## Comparing band gap and effective hole mass in crystals of four elements

The table below collects the band gap and effective hole mass for 14 crystals of four elements, computed with r2SCAN in VASP. These calculations start from structures relaxed earlier with another method, namely PBE. One column doesn't come from the calculations at all. The mean atomic mass follows directly from each formula.

```json
[
  {"crystal": "BaSr2P2O8 (R-3m)", "band gap (eV)": 6.1, "mean atomic mass (u)": 38.65, "hole mass (mₑ)": 2.086},
  {"crystal": "Na4WMoO8 (F-43m)", "band gap (eV)": 4.8, "mean atomic mass (u)": 35.70, "hole mass (mₑ)": 4.956},
  {"crystal": "LaLuAl2O6 (P4/mmm)", "band gap (eV)": 3.7, "mean atomic mass (u)": 46.38, "hole mass (mₑ)": 0.838},
  {"crystal": "Sr2CaZr2O7 (I4mm)", "band gap (eV)": 3.7, "mean atomic mass (u)": 42.48, "hole mass (mₑ)": 1.414},
  {"crystal": "K2LaLuS4 (C2/m)", "band gap (eV)": 2.8, "mean atomic mass (u)": 65.04, "hole mass (mₑ)": 0.698},
  {"crystal": "CaTi2PbO6 (P4mm)", "band gap (eV)": 2.1, "mean atomic mass (u)": 43.90, "hole mass (mₑ)": 0.543},
  {"crystal": "TiSi2SnO8 (Pmmm)", "band gap (eV)": 2.0, "mean atomic mass (u)": 29.23, "hole mass (mₑ)": 1.640},
  {"crystal": "LuGaAg2O4 (P-1)", "band gap (eV)": 1.5, "mean atomic mass (u)": 65.55, "hole mass (mₑ)": 1.360},
  {"crystal": "MgCd5Se3S3 (P3m1)", "band gap (eV)": 1.3, "mean atomic mass (u)": 76.62, "hole mass (mₑ)": 0.377},
  {"crystal": "Sc2AlInN4 (Pmmm)", "band gap (eV)": 1.3, "mean atomic mass (u)": 35.97, "hole mass (mₑ)": 0.383},
  {"crystal": "AlGa2BP4 (Pm)", "band gap (eV)": 1.0, "mean atomic mass (u)": 37.64, "hole mass (mₑ)": 0.320},
  {"crystal": "Sc8AlGaN10 (R-3m)", "band gap (eV)": 0.6, "mean atomic mass (u)": 29.82, "hole mass (mₑ)": 0.553},
  {"crystal": "Tl3SeS2N (Cm)", "band gap (eV)": 0.4, "mean atomic mass (u)": 110.03, "hole mass (mₑ)": 0.936},
  {"crystal": "Cd2Hg2SeS3 (Amm2)", "band gap (eV)": 0.3, "mean atomic mass (u)": 100.14, "hole mass (mₑ)": 0.126}
]
```

On the whole, band gap and effective hole mass go up together, in the sense that crystals whose band gap is larger mostly have a larger effective hole mass. Take CaTi2PbO6 and Tl3SeS2N, though. The band gap of CaTi2PbO6 is larger, 2.1 eV to 0.4 eV, but its effective hole mass, at 0.543 mₑ, is smaller than the 0.936 mₑ of Tl3SeS2N. Nothing in the table has an effective hole mass above that of Na4WMoO8, 4.956 mₑ, or below that of Cd2Hg2SeS3, 0.126 mₑ. On average, the 7 crystals that contain oxygen come to an effective hole mass of 1.834 mₑ, while the remaining crystals average 0.485 mₑ.